Calculated maximum atomic spin moment, density of states near the Fermi level and distance to the site's neighbours of point defects in crystals that contain nickel

The following table gives calculated values of maximum atomic spin moment, density of states near the Fermi level and distance to the site's neighbours for 7 point defects in crystals that contain nickel. The calculations were carried out in Quantum ESPRESSO at the LDA level.

```json
[
  {"crystal": "NiCu9Pt2", "crystal structure": "P4/mmm", "defect": "11.1% Mn", "max. spin moment of an atom (μB)": 3.2, "DOS within 0.4 eV of the Fermi level (states/eV per atom)": 0.426, "mean distance to neighbours (Å)": 2.5374},
  {"crystal": "Fe3CoNi2", "crystal structure": "P3m1", "defect": "25% Pt", "max. spin moment of an atom (μB)": 2.6, "DOS within 0.4 eV of the Fermi level (states/eV per atom)": 0.955, "mean distance to neighbours (Å)": 2.6244},
  {"crystal": "CoNi", "crystal structure": "P4/mmm", "defect": "25% Fe", "max. spin moment of an atom (μB)": 2.4, "DOS within 0.4 eV of the Fermi level (states/eV per atom)": 1.099, "mean distance to neighbours (Å)": 2.4279},
  {"crystal": "NiPd", "crystal structure": "R-3m", "defect": "25% Co", "max. spin moment of an atom (μB)": 2.0, "DOS within 0.4 eV of the Fermi level (states/eV per atom)": 1.374, "mean distance to neighbours (Å)": 2.5975},
  {"crystal": "NiPt", "crystal structure": "R-3m", "defect": "Ir-doped, cell of 32 atoms", "max. spin moment of an atom (μB)": 0.8, "DOS within 0.4 eV of the Fermi level (states/eV per atom)": 1.389, "mean distance to neighbours (Å)": 2.5949},
  {"crystal": "Fe2CoNiB4", "crystal structure": "Pm", "defect": "25% Al", "max. spin moment of an atom (μB)": 0.8, "DOS within 0.4 eV of the Fermi level (states/eV per atom)": 0.650, "mean distance to neighbours (Å)": 2.3363},
  {"crystal": "Ni", "crystal structure": "fcc", "defect": "3.7% In", "max. spin moment of an atom (μB)": 0.7, "DOS within 0.4 eV of the Fermi level (states/eV per atom)": 1.458, "mean distance to neighbours (Å)": 2.4999}
]
```

Of all the crystals listed, NiCu9Pt2 with 11.1% Mn shows the largest maximum atomic spin moment (3.2 μB) and Ni with 3.7% In the smallest (0.7 μB). A general tendency emerges from the data, in that a lower density of states near the Fermi level is usually found in crystals with a larger maximum atomic spin moment. One pair that departs from this trend is CoNi with 25% Fe and Fe2CoNiB4 with 25% Al. Although the maximum atomic spin moment of CoNi with 25% Fe is larger (2.4 μB compared with 0.8 μB), its density of states near the Fermi level of 1.099 states/eV per atom is higher than the 0.650 states/eV per atom found for Fe2CoNiB4 with 25% Al.